### Calculated electron affinity, band gap and ionisation energy of films with (010) faces

For 6 films with (010) faces, the electron affinity, band gap and ionisation energy were calculated with PBE using SIESTA 5.4.2. The results are tabulated below. The geometries came from an earlier relaxation with PBEsol.

```
crystal,crystal structure,film,electron affinity (eV),band gap (eV),ionisation energy (eV)
TaNbO5(010),P2_1/m,7.7 Å,3.99,2.33,6.33
Au2O3(010),Fdd2,9.6 Å,6.13,0.19,6.32
ZrHfO4(010),P2_1/m,5.4 Å,2.13,2.83,4.96
BaSrZn2S2O2(010),Amm2,3.9 Å,1.47,3.22,4.68
AlIn2Cu3O6(010),C2/m,9.5 Å,3.71,0.40,4.11
GeSnO4(010),P2_1/c,4.9 Å,6.17,1.27,7.43
```

The largest band gap in the table belonged to BaSrZn2S2O2(010) (3.22 eV), the smallest to Au2O3(010) (0.19 eV). Crystals with a larger electron affinity mostly had a smaller band gap. TaNbO5(010) (electron affinity 3.99 eV, band gap 2.33 eV) and AlIn2Cu3O6(010) (electron affinity 3.71 eV, band gap 0.40 eV) did not fit: the crystal with the larger electron affinity had the larger band gap.